We calculated the mean nearest-neighbour distance, work function and surface energy for 8 films that contain nickel, using LDA in SIESTA 5.4.2, and collected the results in the table that follows.

| crystal | crystal structure | film | mean nearest-neighbour distance (Å) | work function (eV) | surface energy (J/m²) |
|---|---|---|---|---|---|
| VNi2(010) | Immm | 7.0 Å | 2.423 | 4.5 | 3.685 |
| NiPd(11-20) | R-3m | 6.6 Å | 2.452 | 4.7 | 2.515 |
| NiPtSi2(100) | Pmn2_1 | 3.5 Å | 2.249 | 4.8 | 2.143 |
| Sc2Ni2Sn(100) | P4/mbm | 3.5 Å | 2.443 | 2.9 | 1.938 |
| NiSi(001) | P2_13 | 4.5 Å | 2.260 | 4.9 | 1.455 |
| NiSb2(001) | Pnnm | 5.8 Å | 2.428 | 4.6 | 1.306 |
| NiAs2(311) | fluorite | 8.8 Å | 2.398 | 4.7 | 1.167 |
| NiS(11-20) | NiAs type | 6.8 Å | 2.205 | 5.3 | 0.855 |

NiS(11-20) comes out with the largest work function in the table, 5.3 eV, while Sc2Ni2Sn(100) has the smallest, 2.9 eV. Looking across the table, a larger work function tends to come with a smaller mean nearest-neighbour distance. Compare NiPd(11-20) with VNi2(010). The work function is larger for NiPd(11-20) (4.7 eV against 4.5 eV), but the mean nearest-neighbour distance of NiPd(11-20) is larger (2.452 Å against 2.423 Å).